Calculated minimum direct gap and volume per atom of crystals that contain gallium

Listed here are 11 crystals that contain gallium with their minimum direct gap and volume per atom, calculated at the r2SCAN level using GPAW 26.7.0.

| crystal | minimum direct gap (eV) | volume per atom (Å³) |
|---|---|---|
| GaIn3As4 (P-43m) | 0.217 | 26.9 |
| Ga3In2As5 (Imm2) | 0.449 | 25.0 |
| AlGaAg2Te4 (I-4) | 1.170 | 30.6 |
| AlGa3P3N (R3m) | 0.552 | 17.9 |
| Li2Ga2TeSe3 (C2) | 2.500 | 25.0 |
| Ga3Ru (P4_2/mnm) | 0.919 | 17.5 |
| Ga2InAs3 (Imm2) | 0.535 | 24.6 |
| Ga2CuAgSe4 (I-4) | 0.552 | 23.4 |
| Ga4As3P (P-4m2) | 1.252 | 22.3 |
| Zn2GaCuSe4 (I-42m) | 1.049 | 22.3 |
| GaAgTe2 (I-42d) | 0.747 | 30.5 |

The volume per atom does not follow the minimum direct gap in any evident way here. The minimum direct gap ranges from 0.217 eV for GaIn3As4 to 2.500 eV for Li2Ga2TeSe3.